Here are 17 crystals that contain selenium, and for each one we've got the bulk modulus, mean nearest-neighbour distance and transverse speed of sound, computed with CHGNet 0.3.0 using the chgnet package.

| crystal | structure | bulk modulus (GPa) | mean nearest-neighbour distance (Å) | transverse speed of sound (km/s) |
|---|---|---|---|---|
| Rb2Se | antifluorite | 18 | 3.5093 | 1.530 |
| Pb3Te2Se | P-3m1 | 31 | 3.1915 | 0.624 |
| PbSe | rock salt | 34 | 3.1088 | 0.730 |
| Pb4TeSe3 | Pm-3m | 38 | 3.1503 | 0.647 |
| Mn2SeSO8 | Amm2 | 41 | 1.6695 | 2.276 |
| MgHgSe2 | P-4m2 | 41 | 2.6370 | 1.037 |
| GeSe | rock salt | 44 | 2.8331 | 1.628 |
| HgSe | zinc blende | 45 | 2.7175 | 0.533 |
| Cd2SeS | P-4m2 | 48 | 2.6026 | 1.244 |
| Mg2Cd3Se5 | I-4m2 | 48 | 2.6453 | 1.268 |
| Mg2CrSeO8 | Amm2 | 50 | 1.7345 | 2.771 |
| Ba2Fe2H2Se2O | I4/mmm | 50 | 2.4915 | 1.831 |
| CdSe | zinc blende | 50 | 2.6871 | 1.601 |
| Ba2Fe2Se2OF2 | I4/mmm | 51 | 2.5078 | 1.764 |
| MgSe | rock salt | 61 | 2.7490 | 1.638 |
| NbGaSe2O2 | Cmmm | 83 | 2.2425 | 2.073 |
| Mn3SeO6 | R-3 | 127 | 1.9413 | 2.879 |

In most cases, a crystal with a higher bulk modulus also has a higher transverse speed of sound. One exception is HgSe against Rb2Se: HgSe has the higher bulk modulus (45 GPa versus 18 GPa), but its transverse speed of sound is lower, 0.533 km/s versus 1.530 km/s. The bulk modulus of Mg2CrSeO8 is 50 GPa, that of Ba2Fe2Se2OF2 is 51 GPa, so hardly any difference. Their transverse speed of sound, though, is 2.771 km/s versus 1.764 km/s.